# Computed distance to the site's neighbours and change in volume per atom of germanium-doped crystals that contain phosphorus

All values in the following table come from PBE calculations in VASP and give the distance to the site's neighbours and change in volume per atom of 9 germanium-doped crystals that contain phosphorus.

```json
[
  {"crystal": "In2SbP", "crystal structure": "P3m1", "defect": "Ge-doped, cell of 36 atoms", "mean distance to neighbours (Å)": 2.640, "change in volume (%)": -1.3},
  {"crystal": "GaInAsP", "crystal structure": "R3m", "defect": "Ge-doped, cell of 28 atoms", "mean distance to neighbours (Å)": 2.465, "change in volume (%)": -0.6},
  {"crystal": "Ga2SbP", "crystal structure": "P-4m2", "defect": "Ge-doped, cell of 32 atoms", "mean distance to neighbours (Å)": 2.492, "change in volume (%)": 0.6},
  {"crystal": "In4SbP2N", "crystal structure": "P-4m2", "defect": "Ge-doped, cell of 32 atoms", "mean distance to neighbours (Å)": 2.590, "change in volume (%)": 0.8},
  {"crystal": "In4As3P", "crystal structure": "P-43m", "defect": "Ge-doped, cell of 32 atoms", "mean distance to neighbours (Å)": 2.650, "change in volume (%)": 0.8},
  {"crystal": "BaGaCuP2", "crystal structure": "I-4m2", "defect": "Ge-doped, cell of 25 atoms", "mean distance to neighbours (Å)": 2.472, "change in volume (%)": 0.8},
  {"crystal": "Al2PN", "crystal structure": "Cm", "defect": "Ge-doped, −2.25% biaxial strain in the (10-10) plane, cell of 32 atoms", "mean distance to neighbours (Å)": 2.352, "change in volume (%)": 0.9},
  {"crystal": "RbPb2PBr2", "crystal structure": "P-6m2", "defect": "Ge-doped, cell of 24 atoms", "mean distance to neighbours (Å)": 3.036, "change in volume (%)": 0.9},
  {"crystal": "Al4InAs2P3", "crystal structure": "R3m", "defect": "Ge-doped, cell of 30 atoms", "mean distance to neighbours (Å)": 2.487, "change in volume (%)": 1.1}
]
```

We could not find any clear connection between the distance to the site's neighbours and the change in volume per atom in these crystals. Ge-doped In2SbP and Ge-doped In4As3P match closely in distance to the site's neighbours (2.640 Å versus 2.650 Å) but are well apart in change in volume per atom, where Ge-doped In2SbP has -1.3 % and Ge-doped In4As3P has 0.8 %.